# Crystals that contain silver: mean nearest-neighbour distance, formation energy and effective hole mass

For 7 crystals that contain silver, the mean nearest-neighbour distance, formation energy and effective hole mass given here were calculated with r2SCAN, using VASP.

```
crystal           mean nearest-neighbour distance (Å)  formation energy (eV/atom)  hole mass (mₑ)
NaAgSe (P4/nmm)                                2.8195                       -0.67             0.4
Ag2SeBr6 (Fm-3m)                               2.7689                       -0.16             1.0
YAgTeS (Pmm2)                                  2.6702                       -1.25             0.6
AgHgPS3 (Cc)                                   2.2441                       -0.21             1.4
Ag2WSnO6 (R-3)                                 2.0341                       -1.50             2.0
AgNbO3 (R-3)                                   2.0010                       -2.13             2.3
VAgO3 (R-3)                                    1.8703                       -1.86             2.0
```

Of all entries, the formation energy is highest for Ag2SeBr6 and lowest for AgNbO3, the values being -0.16 eV/atom and -2.13 eV/atom respectively. A tendency can be seen for the formation energy to be higher in those crystals whose mean nearest-neighbour distance is larger.

One departure from this pattern concerns NaAgSe and Ag2SeBr6. The mean nearest-neighbour distance of NaAgSe is larger (2.8195 Å against 2.7689 Å), while its formation energy is lower (-0.67 eV/atom against -0.16 eV/atom). For the subset of 3 crystals that contain oxygen, the average formation energy amounts to -1.83 eV/atom, whereas the other crystals give an average of -0.57 eV/atom.